**Exercise: comparing minimum direct gap and ionisation energy across films that contain gallium**

The values in the table are not measured but calculated: minimum direct gap and ionisation energy for 15 films that contain gallium, obtained with PBE+D3 in VASP. A relaxation with PBEsol preceded these calculations and provided the crystal structures.

```
crystal          crystal structure    film  minimum direct gap (eV)  ionisation energy (eV)
Ga5SbAs4(010)                 Imm2  10.2 Å                    0.616                     4.6
AlGa2Sb3(010)                 Imm2  19.5 Å                    0.884                     4.6
AlGaInSb3(100)                Imm2   8.9 Å                    0.640                     4.6
GaInSbAs(11-20)               P3m1   8.6 Å                    1.005                     4.8
Ga2AsN(11-20)                  R3m   7.1 Å                    0.594                     4.9
Al4GaAs5(100)                  I-4   9.0 Å                    0.564                     4.9
AlGaPN(11-20)                 P3m1   8.7 Å                    0.839                     5.0
GaAlAs2(11-20)                 R3m  12.1 Å                    1.263                     5.1
AlGaBP3(010)                  Imm2   3.6 Å                    1.505                     5.2
GaP(110)               zinc blende  21.1 Å                    1.706                     5.3
AlGaInN3(100)                 P2_1  14.7 Å                    1.472                     5.5
GaAlN2(11-20)                 P3m1   6.3 Å                    2.260                     5.8
GaInO3(0001)                   R-3  18.8 Å                    1.752                     6.2
Ga2O3(100)                    C2/m   6.0 Å                    2.276                     7.0
GaPO4(110)                  C222_1   9.9 Å                    3.995                     8.1
```

On the whole, a larger minimum direct gap goes with a higher ionisation energy in this table. Check AlGa2Sb3(010) and Ga2AsN(11-20) for yourself. AlGa2Sb3(010) has the larger minimum direct gap (0.884 eV, against 0.594 eV for Ga2AsN(11-20)), yet its ionisation energy (4.6 eV) is lower than that of Ga2AsN(11-20) (4.9 eV).

Of the crystals in the table, GaPO4(110) has the largest minimum direct gap, 3.995 eV, and Al4GaAs5(100) the smallest, 0.564 eV. The 3 crystals that contain oxygen have a mean minimum direct gap of 2.674 eV. The others have a mean of 1.112 eV.